The table below lists the outward shift of the neighbours and maximum shift of a host atom of 10 point defects in crystals that contain oxygen, all calculated with PET-OMat-S in UPET.

```
crystal   crystal structure                                             defect  mean outward shift of neighbours (Å)  max. shift of a host atom (Å)
MgGaInO4                R3m                In-on-Ga antisite, cell of 28 atoms                                 0.127                           0.14
HfTi3O8                Immm  Hf-on-Ti antisite (site 2 of 2), cell of 36 atoms                                 0.078                           0.11
AlBiO3                  R3c                       Al vacancy, cell of 39 atoms                                 0.204                           0.43
KTaO3      cubic perovskite                        K vacancy, cell of 34 atoms                                 0.024                           0.03
LaCu7O12               Im-3         Cu vacancy (6-fold site), cell of 39 atoms                                 0.124                           0.16
ZrHfO4               I4_1/a                       Hf vacancy, cell of 23 atoms                                 0.189                           0.23
SrTiO3                  R3m                       Ti vacancy, cell of 34 atoms                                 0.135                           0.22
GeSnO4                I-4m2                Sn-on-Ge antisite, cell of 30 atoms                                 0.113                           0.16
RuO2               P4_2/mnm                        O vacancy, cell of 23 atoms                                -0.055                           0.08
RbKSn2O3               R-3m                       Sn vacancy, cell of 27 atoms                                 0.373                           0.62
```

The table spans outward shift of the neighbours values from -0.055 Å for the O vacancy in RuO2 up to 0.373 Å for the Sn vacancy in RbKSn2O3. There is a general tendency for the outward shift of the neighbours to be larger in crystals whose maximum shift of a host atom is larger. Exceptions exist. Take the Sn-on-Ge antisite in GeSnO4: its maximum shift of a host atom, 0.16 Å, is larger than that of the In-on-Ga antisite in MgGaInO4, 0.14 Å. Yet its outward shift of the neighbours, 0.113 Å, is smaller than that of the In-on-Ga antisite in MgGaInO4, 0.127 Å.